We calculated the surface energy, density of states near the Fermi level, work function and mean nearest-neighbour distance of 14 films with (10-10) faces with PBEsol, using VASP 6.6.1. The table collects the results.

| crystal | crystal structure | film | surface energy (J/m²) | DOS within 0.2 eV of the Fermi level (states/eV per atom) | work function (eV) | mean nearest-neighbour distance (Å) |
|---|---|---|---|---|---|---|
| CaMg2(10-10) | P6_3/mmc | 16.1 Å | 0.7 | 0.8 | 3.191 | 3.21 |
| Al2CdPt(10-10) | P-3m1 | 3.6 Å | 1.1 | 0.6 | 3.485 | 2.51 |
| YSc2N3(10-10) | P-3m1 | 11.3 Å | 3.1 | 0.3 | 3.649 | 2.13 |
| TaN(10-10) | NiAs type | 5.1 Å | 2.4 | 0.6 | 3.729 | 2.11 |
| Ti2NCl(10-10) | P-3m1 | 10.5 Å | 0.7 | 0.5 | 3.785 | 2.13 |
| TiNbC2(10-10) | R-3m | 5.4 Å | 4.0 | 0.6 | 4.050 | 2.01 |
| AuSn(10-10) | NiAs type | 11.3 Å | 0.7 | 0.5 | 4.337 | 2.79 |
| PtSn(10-10) | NiAs type | 10.7 Å | 1.1 | 0.4 | 4.402 | 2.70 |
| Mn3FeTe4(10-10) | P-3m1 | 7.1 Å | 0.7 | 0.8 | 4.544 | 2.61 |
| PtTe(10-10) | NiAs type | 3.7 Å | 0.4 | 0.3 | 4.631 | 2.72 |
| FeNi(10-10) | R-3m | 4.3 Å | 2.6 | 1.1 | 4.715 | 2.37 |
| Pd2Ge(10-10) | P-62m | 17.3 Å | 1.5 | 0.3 | 4.781 | 2.50 |
| CoPt(10-10) | R-3m | 3.8 Å | 2.3 | 1.3 | 5.130 | 2.47 |
| Pd(10-10) | hcp | 4.7 Å | 1.6 | 1.8 | 5.363 | 2.65 |

The surface energy ranges from 0.4 J/m² for PtTe(10-10) up to 4.0 J/m² for TiNbC2(10-10). Crystals with a higher surface energy mostly have a smaller mean nearest-neighbour distance. Compare Pd(10-10) and Ti2NCl(10-10). The surface energy of Pd(10-10) is higher, 1.6 J/m² against 0.7 J/m², but its mean nearest-neighbour distance is larger: 2.65 Å against 2.13 Å.